The 12 point defects in crystals that contain nitrogen in the table below were treated with PBE in VASP, and their calculated maximum gap near the Fermi level and maximum atomic spin moment are listed. Structural relaxation had been performed separately, using r2SCAN, before the properties were calculated.

| crystal | crystal structure | defect | max. gap near the Fermi level (eV) | max. spin moment of an atom (μB) |
|---|---|---|---|---|
| Sc2GaIn2N5 | Cm | N vacancy (site 2 of 5), cell of 29 atoms | 1.158 | 0.103 |
| Li4HN | I4_1/a | C-doped, cell of 24 atoms | 0.916 | 0.343 |
| ScAlN2 | Pna2_1 | Al vacancy, cell of 31 atoms | 2.122 | 0.425 |
| Ge3N4 | I-43d | C-doped, cell of 28 atoms | 0.872 | 0.368 |
| AlN | wurtzite | Al interstitial, cell of 49 atoms | 1.977 | 0.035 |
| Si5GeN8 | Pm | 20% Ga | 3.502 | 0.310 |
| Ga3AlN4 | P3m1 | Al vacancy, cell of 31 atoms | 1.075 | 0.499 |
| ScAl2N3 | P6_3mc | 4.17% C | 1.943 | 0.324 |
| Al2InN3 | Cm | far pair of C dopants, cell of 36 atoms | 0.995 | 0.298 |
| Hf3Ge3N8 | Imm2 | C-doped, cell of 28 atoms | 0.254 | 0.283 |
| ScN | zinc blende | Pb-doped, cell of 32 atoms | 1.540 | 0.124 |
| Si2GeN4 | P1 | Si vacancy (site 8 of 8), cell of 27 atoms | 2.460 | 0.636 |

For the crystals in the table, the maximum atomic spin moment and the maximum gap near the Fermi level appear to be unrelated. The Si vacancy in Si2GeN4 shows the largest maximum atomic spin moment (0.636 μB) and the Al interstitial in AlN the smallest (0.035 μB).